Films that contain scandium: work function, mean nearest-neighbour distance and density of states near the Fermi level

This table gives calculated work function, mean nearest-neighbour distance and density of states near the Fermi level of 16 films that contain scandium. The calculations were done with r2SCAN in the unnamed code.

```json
[
  {"crystal": "ScIn3C3(11-20)", "crystal structure": "P-6m2", "film": "9.5 Å", "work function (eV)": 3.55, "mean nearest-neighbour distance (Å)": 2.159, "DOS within 0.2 eV of the Fermi level (states/eV per atom)": 0.37},
  {"crystal": "MgSc(110)", "crystal structure": "CsCl type", "film": "7.6 Å", "work function (eV)": 3.92, "mean nearest-neighbour distance (Å)": 3.064, "DOS within 0.2 eV of the Fermi level (states/eV per atom)": 1.40},
  {"crystal": "ScAl2GaP4(110)", "crystal structure": "P4/mmm", "film": "5.2 Å", "work function (eV)": 4.76, "mean nearest-neighbour distance (Å)": 2.450, "DOS within 0.2 eV of the Fermi level (states/eV per atom)": 0.20},
  {"crystal": "Sc2CN(110)", "crystal structure": "P4/mmm", "film": "9.2 Å", "work function (eV)": 4.20, "mean nearest-neighbour distance (Å)": 2.241, "DOS within 0.2 eV of the Fermi level (states/eV per atom)": 0.48},
  {"crystal": "Sc2Nb2AgAu(010)", "crystal structure": "Cm", "film": "7.6 Å", "work function (eV)": 3.54, "mean nearest-neighbour distance (Å)": 2.735, "DOS within 0.2 eV of the Fermi level (states/eV per atom)": 0.76},
  {"crystal": "ScOs2(10-10)", "crystal structure": "P6_3/mmc", "film": "13.4 Å", "work function (eV)": 3.63, "mean nearest-neighbour distance (Å)": 2.631, "DOS within 0.2 eV of the Fermi level (states/eV per atom)": 1.04},
  {"crystal": "Li5Sc2(110)", "crystal structure": "–", "film": "11 Å, Sc at the surface", "work function (eV)": 3.21, "mean nearest-neighbour distance (Å)": 3.042, "DOS within 0.2 eV of the Fermi level (states/eV per atom)": 1.05},
  {"crystal": "Sc2Ta2GaAs(110)", "crystal structure": "F222", "film": "11.4 Å", "work function (eV)": 3.61, "mean nearest-neighbour distance (Å)": 2.714, "DOS within 0.2 eV of the Fermi level (states/eV per atom)": 0.51},
  {"crystal": "ScZr3Hf4Si8(001)", "crystal structure": "–", "film": "12 Å, Sc at the surface", "work function (eV)": 3.03, "mean nearest-neighbour distance (Å)": 2.545, "DOS within 0.2 eV of the Fermi level (states/eV per atom)": 0.54},
  {"crystal": "LaScTe(100)", "crystal structure": "P4/nmm", "film": "8.9 Å", "work function (eV)": 3.10, "mean nearest-neighbour distance (Å)": 3.132, "DOS within 0.2 eV of the Fermi level (states/eV per atom)": 0.92},
  {"crystal": "Sc4GaPt3(11-20)", "crystal structure": "R-3m", "film": "9.3 Å", "work function (eV)": 3.66, "mean nearest-neighbour distance (Å)": 2.726, "DOS within 0.2 eV of the Fermi level (states/eV per atom)": 0.65},
  {"crystal": "ScGa3C3(11-20)", "crystal structure": "P-6m2", "film": "5.1 Å", "work function (eV)": 3.88, "mean nearest-neighbour distance (Å)": 1.984, "DOS within 0.2 eV of the Fermi level (states/eV per atom)": 0.13},
  {"crystal": "Sc3Ga2In5N10(010)", "crystal structure": "–", "film": "8 Å, Ga at the surface", "work function (eV)": 4.96, "mean nearest-neighbour distance (Å)": 2.153, "DOS within 0.2 eV of the Fermi level (states/eV per atom)": 0.20},
  {"crystal": "Sc6In2O(111)", "crystal structure": "Fm-3m", "film": "10.3 Å", "work function (eV)": 3.90, "mean nearest-neighbour distance (Å)": 2.431, "DOS within 0.2 eV of the Fermi level (states/eV per atom)": 1.27},
  {"crystal": "Sc2Pt3Si2(010)", "crystal structure": "Pbam", "film": "8.7 Å", "work function (eV)": 3.75, "mean nearest-neighbour distance (Å)": 2.537, "DOS within 0.2 eV of the Fermi level (states/eV per atom)": 0.45},
  {"crystal": "Sc3RuC4(100)", "crystal structure": "Immm", "film": "8.2 Å", "work function (eV)": 3.58, "mean nearest-neighbour distance (Å)": 1.851, "DOS within 0.2 eV of the Fermi level (states/eV per atom)": 0.53}
]
```

MgSc(110) has the highest density of states near the Fermi level in the table (1.40 states/eV per atom), and ScGa3C3(11-20) has the lowest density of states near the Fermi level (0.13 states/eV per atom). A larger mean nearest-neighbour distance tends to come with a higher density of states near the Fermi level. Compare ScAl2GaP4(110) and Sc3RuC4(100). With 2.450 Å, the mean nearest-neighbour distance of ScAl2GaP4(110) is larger than the 1.851 Å of Sc3RuC4(100), yet its density of states near the Fermi level, 0.20 states/eV per atom, is lower than 0.53 states/eV per atom. The mean density of states near the Fermi level is 0.34 states/eV per atom among the 5 crystals that contain gallium and 0.80 states/eV per atom among the others. ScAl2GaP4(110) and Sc6In2O(111) have nearly the same mean nearest-neighbour distance (2.450 Å and 2.431 Å) but clearly different densities of states near the Fermi level (0.20 states/eV per atom and 1.27 states/eV per atom).